**Exercise: ionisation energy and surface energy for a set of films that contain indium**

For this exercise we take 14 films that contain indium and tabulate their ionisation energy and surface energy. Every value was calculated with PBEsol, using GPAW 26.7.0.

| crystal | crystal structure | film | ionisation energy (eV) | surface energy (J/m²) |
|---|---|---|---|---|
| RbInBr4(010) | P2_1/c | 3.6 Å | 6.0 | 0.2 |
| TaInSe2S2(001) | P2_1/c | 9.5 Å | 4.8 | 0.1 |
| InI(010) | Cmcm | 6.2 Å | 4.7 | 0.1 |
| AlInB2Sb4(010) | Cm | 6.1 Å | 4.0 | 0.3 |
| Al5InAs3P3(010) | Cm | 6.0 Å | 5.5 | 0.9 |
| InHO2(100) | Pmn2_1 | 9.9 Å | 6.6 | 1.2 |
| In2Si2O7(110) | C2/m | 5.2 Å | 7.3 | 1.0 |
| AlInO3(11-20) | R3c | 7.7 Å | 6.6 | 1.4 |
| In2SbP(11-20) | R3m | 8.7 Å | 4.9 | 0.5 |
| AlIn3P4(11-20) | P3m1 | 10.2 Å | 5.4 | 0.6 |
| InN(110) | zinc blende | 5.3 Å | 5.2 | 1.5 |
| In2AsP(11-20) | R3m | 8.4 Å | 5.1 | 0.6 |
| AgInTe2(11-20) | R3m | 6.6 Å | 4.7 | 0.3 |
| In3SbAsP(010) | Imm2 | 10.9 Å | 4.7 | 0.5 |

- As a general tendency, where the ionisation energy is higher, the surface energy is higher too.
- This does not hold for every pair. Although the ionisation energy of RbInBr4(010) (6.0 eV) is higher than that of In2AsP(11-20) (5.1 eV), the surface energy of RbInBr4(010) is lower: 0.2 J/m² against 0.6 J/m².
- No crystal in the table exceeds the ionisation energy of In2Si2O7(110), which is 7.3 eV, and none falls below that of AlInB2Sb4(010), which is 4.0 eV.
- Splitting the table, the mean ionisation energy is 6.8 eV for the 3 crystals that contain oxygen and 5.0 eV for the remaining ones.